# Computed Debye temperature and formation energy in crystals that contain manganese

Shown below are 13 crystals that contain manganese with their Debye temperature and formation energy. All values were calculated with SevenNet-0 using SevenNet 0.13.0.

```
crystal,elastic Debye temperature (K),formation energy (eV/atom)
MnCdSe2 (I-42d),188.25,-0.526
MnNi2Pd3Ge3 (Amm2),208.64,-0.327
TaMnAlRu (F-43m),320.60,-0.554
Mn2Co3Ni3 (P4mm),353.04,-0.013
Mn2PdPt (Pmmm),251.77,-0.278
VMnBi2 (P-3m1),172.34,0.281
VMnAlCo (F-43m),290.45,-0.392
TaNbMn4 (F-43m),221.96,-0.227
NbMnAlCo (F-43m),397.41,-0.389
VMn2Sn (Heusler),375.06,-0.035
MnFeNi5Pt (Immm),339.86,-0.072
Mn5In6Co (Immm),236.04,0.128
TaMnAlCo (F-43m),331.21,-0.432
```

No consistent pattern links the Debye temperature to the formation energy in these data. Going down a group of the periodic table does not change the Debye temperature in a single direction here: VMnAlCo 290.45 K, NbMnAlCo 397.41 K, TaMnAlCo 331.21 K.